Density and volume per atom in a set of crystals that contain hydrogen

What follows is a table of density and volume per atom for 14 crystals that contain hydrogen, computed with PBE in VASP 6.6.1. Unlike the other columns, the mean atomic mass follows from the formula alone.

<table>
<tr><th>crystal</th><th>structure</th><th>mean atomic mass (u)</th><th>density (g/cm³)</th><th>volume per atom (Å³)</th></tr>
<tr><td>Na2HgH4</td><td>F-43m</td><td>35.8</td><td>4.55</td><td>13.07</td></tr>
<tr><td>TiH3Br</td><td>Pm-3m</td><td>26.2</td><td>4.09</td><td>10.63</td></tr>
<tr><td>CuMoH6</td><td>F-43m</td><td>20.7</td><td>4.62</td><td>7.44</td></tr>
<tr><td>BaTlH5</td><td>P4/mmm</td><td>49.5</td><td>5.94</td><td>13.84</td></tr>
<tr><td>TaH4</td><td>P4_2/mnm</td><td>37.0</td><td>9.18</td><td>6.69</td></tr>
<tr><td>HgH3</td><td>Cu3Au type</td><td>50.9</td><td>9.42</td><td>8.97</td></tr>
<tr><td>HgH</td><td>CsCl type</td><td>100.8</td><td>11.51</td><td>14.54</td></tr>
<tr><td>RhH3</td><td>ReO3 type</td><td>26.5</td><td>4.76</td><td>9.24</td></tr>
<tr><td>Ti2BeH6</td><td>Fm-3m</td><td>12.3</td><td>3.32</td><td>6.15</td></tr>
<tr><td>LiH3</td><td>Fm-3m</td><td>2.5</td><td>0.81</td><td>5.12</td></tr>
<tr><td>SnH2</td><td>I4_1/amd</td><td>40.2</td><td>4.70</td><td>14.22</td></tr>
<tr><td>AlH</td><td>NiAs type</td><td>14.0</td><td>2.42</td><td>9.60</td></tr>
<tr><td>InH2</td><td>CdI2 type</td><td>38.9</td><td>4.57</td><td>14.16</td></tr>
<tr><td>CsH2</td><td>P4/nmm</td><td>45.0</td><td>3.71</td><td>20.16</td></tr>
</table>

For LiH3 the density is 0.81 g/cm³, the lowest in the set, whereas HgH reaches 11.51 g/cm³, the highest. By and large, the density is higher for crystals whose mean atomic mass is higher. Not every crystal follows the trend. For CsH2 the mean atomic mass is 45.0 u, higher than the 26.5 u of RhH3, and still its density (3.71 g/cm³) is lower than that of RhH3 (4.76 g/cm³). The reason CsH2 is less dense than RhH3 despite its heavier atoms is the volume per atom, 20.16 Å³ for CsH2 against 9.24 Å³ for RhH3. Since density is mass divided by that volume, the larger volume wins. The 3 crystals that contain mercury have a mean density of 8.49 g/cm³, the others one of 4.37 g/cm³.